For 8 crystals that contain lead, the mean nearest-neighbour distance, formation energy and density of states near the Fermi level were computed at the TPSS level in VASP and are listed here. The mean atomic mass in the table was taken from the formula, not calculated.

| crystal | structure | mean nearest-neighbour distance (Å) | formation energy (eV/atom) | DOS within 0.2 eV of the Fermi level (states/eV per atom) | mean atomic mass (u) |
|---|---|---|---|---|---|
| NbPbO3 | cubic perovskite | 2.203 | −2.0465 | 0.40 | 69.6 |
| Si2Ge2PbC | Imm2 | 2.241 | 0.4112 | 0.34 | 70.1 |
| GePb5C4 | Imm2 | 2.385 | 1.2547 | 0.11 | 115.7 |
| RhPb | P6/mmm | 2.797 | −0.0330 | 0.37 | 155.1 |
| SiPb3 | R3m | 2.797 | 0.4996 | 0.27 | 162.4 |
| Au3Pb | Fm-3m | 2.967 | 0.0356 | 0.25 | 199.5 |
| IrPb | P6/mmm | 2.823 | 0.3523 | 0.38 | 199.7 |
| PtPb | P6/mmm | 2.902 | 0.0075 | 0.76 | 201.1 |

The highest density of states near the Fermi level in the table was found for PtPb, at 0.76 states/eV per atom. The lowest density of states near the Fermi level was that of GePb5C4, at 0.11 states/eV per atom. There was a general trend in the table for the density of states near the Fermi level to be lower when the formation energy was higher. The trend did not hold for Si2Ge2PbC and Au3Pb: Si2Ge2PbC had the higher formation energy (0.4112 eV/atom, against 0.0356 eV/atom for Au3Pb), but its density of states near the Fermi level, 0.34 states/eV per atom, was higher than that of Au3Pb, 0.25 states/eV per atom.